Using UPET and PET-MAD-S 1.6, the mean nearest-neighbour distance, elastic constant C44 and formation energy were calculated for 12 crystals of space group I4/mmm that contain fluorine, as listed in the table below.

```
crystal,mean nearest-neighbour distance (Å),C44 (GPa),formation energy (eV/atom)
Ca3Br4F2,2.5091,1.1,-2.827
SrCa2F6,2.3926,34.1,-4.258
Zn2CdBr4F2,2.3278,7.9,-1.456
K2Na3F5,2.3163,17.4,-2.906
Rb2AgPdF6,2.2804,13.9,-2.152
K2AgF4,2.2767,15.0,-2.300
K2ZnCl2F2,2.2515,7.7,-2.287
Rb2MgF4,2.2452,16.4,-3.394
Zn3Br4F2,2.2331,8.8,-1.438
K2MgF4,2.1689,21.9,-3.426
Cu3Br4F2,2.1569,10.3,-0.846
Na2MgF4,2.0088,27.3,-3.318
```

Of all the crystals listed, SrCa2F6 comes out with the highest elastic constant C44 (34.1 GPa), while Ca3Br4F2 has the lowest (1.1 GPa). In general, where the formation energy is higher, the elastic constant C44 is lower, with some exceptions. Cu3Br4F2 and Ca3Br4F2 go against this: Cu3Br4F2 has a formation energy of -0.846 eV/atom and Ca3Br4F2 one of -2.827 eV/atom, but the elastic constant C44 is 10.3 GPa for Cu3Br4F2 and 1.1 GPa for Ca3Br4F2, so that of Cu3Br4F2 is higher.